The following table holds maximum zone-centre phonon frequency without LO shift, minimum optical phonon frequency and formation energy of 17 crystals that contain tin, as computed with PBE+D3(BJ) in the unnamed code.

```
crystal     structure  max. phonon at Γ, no LO shift (cm⁻¹)  min. optical phonon at Γ (cm⁻¹)  formation energy (eV/atom)
PtSnTe4          P3m1                                 174.4                             31.0                      -0.250
MoSnTe2Se2      P-6m2                                 338.8                             15.6                      -0.279
MoSn3S8         P-6m2                                 384.9                            -68.2                      -0.372
Sn3Se4S2         C2/m                                 291.3                             55.0                      -0.426
WSnS4            Pmma                                 385.8                             18.4                      -0.431
PtSnS4           P3m1                                 351.8                             29.3                      -0.490
PtSnS4           P2/m                                 331.9                            100.7                      -0.524
TiSnSe4          P2/m                                 272.9                             49.1                      -0.680
TiSnS4           P2/m                                 351.6                            -84.8                      -0.907
ZrHfSnSe6        P312                                 237.0                             38.7                      -0.953
HfSnSe2S2        P3m1                                 327.2                             23.9                      -0.972
SnSb2O6            R3                                 682.4                             99.4                      -1.242
SnO            P4/nmm                                 450.0                            110.2                      -1.342
MgSn3O4            Cm                                 561.5                             30.1                      -1.458
MgSnO2           P4mm                                 591.5                            195.4                      -1.778
ZnSnF6             Pm                                 580.8                             49.5                      -2.272
Mg2SiSnO6          R3                                 692.8                            193.8                      -2.452
```

The table shows the maximum zone-centre phonon frequency without LO shift mostly running against the formation energy: higher formation energy, lower maximum zone-centre phonon frequency without LO shift. Not every pair follows the pattern. For MoSn3S8 and ZrHfSnSe6, the formation energies are -0.372 eV/atom and -0.953 eV/atom, so MoSn3S8 has the higher formation energy, yet the maximum zone-centre phonon frequencies without LO shift are 384.9 cm⁻¹ and 237.0 cm⁻¹, and the maximum zone-centre phonon frequency without LO shift of MoSn3S8 is the higher one. Likewise, the comparison of WSnS4 with HfSnSe2S2 runs against the tendency. WSnS4 has the higher formation energy, -0.431 eV/atom compared with -0.972 eV/atom, but its maximum zone-centre phonon frequency without LO shift of 385.8 cm⁻¹ is higher than the 327.2 cm⁻¹ we compute for HfSnSe2S2.

Negative entries in the phonon table stand for imaginary frequencies. An imaginary frequency means that the structure is not stable in this form.